**Results for crystals that contain phosphorus: Debye temperature, longitudinal speed of sound, shear modulus and Poisson's ratio**

Each row gives the calculated Debye temperature, longitudinal speed of sound, shear modulus and Poisson's ratio for one of 17 crystals that contain phosphorus. The calculations used SevenNet-0+D3(BJ), run in SevenNet.

\begin{tabular}{lrrrr}
\hline
crystal & elastic Debye temperature (K) & longitudinal speed of sound (km/s) & shear modulus (GPa) & Poisson's ratio \\
\hline
K2BaMgP2O8 (P-3m1) & 478.2 & 6.1 & 44.9 & 0.2661 \\
Li6PIO5 (F-43m) & 466.3 & 5.8 & 31.3 & 0.2843 \\
NaPH4O5 (P2\_1/m) & 441.1 & 5.3 & 17.3 & 0.3046 \\
Na2AsPH8O10 (Pm) & 396.2 & 4.8 & 15.9 & 0.3068 \\
Sr2ZnBiP (P2\_1/m) & 170.5 & 3.1 & 13.4 & 0.3138 \\
In5As4P (R3m) & 214.9 & 3.9 & 20.6 & 0.3300 \\
TaNbP2 (Imm2) & 398.1 & 6.0 & 79.3 & 0.3346 \\
Al2InP3 (Imm2) & 368.6 & 6.2 & 31.6 & 0.3362 \\
Ga2BP3 (Pm) & 376.4 & 5.8 & 33.4 & 0.3375 \\
Ga4SbAsP2 (Pmm2) & 268.1 & 4.6 & 25.5 & 0.3377 \\
AlGa3B2P6 (Pm) & 399.6 & 6.2 & 34.2 & 0.3383 \\
AlGaBP3 (Pm) & 426.1 & 6.6 & 35.1 & 0.3398 \\
Al2Ga2InP5 (Imm2) & 335.5 & 5.7 & 28.0 & 0.3464 \\
Li3PSe2S2 (Fmm2) & 179.3 & 3.5 & 5.9 & 0.3988 \\
Li3PSeS3 (Cm) & 196.3 & 3.9 & 6.0 & 0.4027 \\
Li3PSe3S (Cm) & 154.5 & 3.1 & 5.1 & 0.4037 \\
Hg3PBrO4 (P2\_13) & 108.1 & 2.3 & 5.7 & 0.4253 \\
\hline
\end{tabular}

No crystal in the table exceeds the Debye temperature of K2BaMgP2O8, which is 478.2 K. None falls below that of Hg3PBrO4, which is 108.1 K. Where the longitudinal speed of sound is higher, the Debye temperature is mostly higher too. An exception is Al2InP3. With a higher longitudinal speed of sound than NaPH4O5 (6.2 km/s and 5.3 km/s), it has the lower Debye temperature (368.6 K and 441.1 K). Crystals that contain selenium, 3 in number, show a mean Debye temperature of 176.7 K, while the others show 346.3 K.